Scope: 10 crystals that contain tantalum. Quantities: formation energy and mean nearest-neighbour distance. Method: MACE-MPA-0, run in MACE 0.3.16.

```
crystal     structure  formation energy (eV/atom)  mean nearest-neighbour distance (Å)
TaMo             R-3m                        0.20                                2.740
Ta2Al12WMo       Pmmm                       −0.30                                2.655
ZrTaV2Si4        Pmmm                       −0.28                                2.559
TaP         NiAs type                       −0.85                                2.509
TaCo4Mo         P-6m2                       −0.12                                2.476
ZrTa2C3          Pmmn                       −0.75                                2.245
TaWN2          P4/mmm                       −0.40                                2.201
TaVN2            Imm2                       −0.97                                2.134
TaWMoN3           P-6                       −0.42                                2.049
ZrHf2TaO8        C222                       −3.45                                2.048
```

Crystals with a larger mean nearest-neighbour distance mostly have a higher formation energy as well. The tendency does not hold for TaP and TaWN2. Although TaP has the larger mean nearest-neighbour distance, 2.509 Å against 2.201 Å, its formation energy of −0.85 eV/atom is lower than the −0.40 eV/atom of TaWN2. The comparison of Ta2Al12WMo with TaCo4Mo gives another exception. The values of mean nearest-neighbour distance are 2.655 Å for Ta2Al12WMo and 2.476 Å for TaCo4Mo, and those of formation energy are −0.30 eV/atom and −0.12 eV/atom. The mean nearest-neighbour distance of Ta2Al12WMo is thus larger, while its formation energy is lower.